## Computed elastic constant C44 and mean nearest-neighbour distance of crystals with the fluorite structure

The following table gives calculated elastic constant C44 and mean nearest-neighbour distance for 8 crystals with the fluorite structure. The calculations used PBEsol as implemented in VASP.

```
crystal  C44 (GPa)  mean nearest-neighbour distance (Å)
IrSi2         37.1                                2.458
BiO2          35.4                                2.359
SrF2          31.8                                2.497
BaF2          26.2                                2.675
CoAg2         11.7                                2.554
SrBr2          6.6                                3.166
PbBr2          5.8                                3.149
CaBr2          3.5                                3.051
```

SrBr2 shows the largest mean nearest-neighbour distance in the table (3.166 Å), while BiO2 shows the smallest mean nearest-neighbour distance (2.359 Å). Crystals with a higher elastic constant C44 generally have a smaller mean nearest-neighbour distance. One departure from the trend concerns SrBr2 and CaBr2. The elastic constant C44 is 6.6 GPa for SrBr2 and 3.5 GPa for CaBr2, while the mean nearest-neighbour distance is 3.166 Å and 3.051 Å respectively, so the mean nearest-neighbour distance of SrBr2 is larger.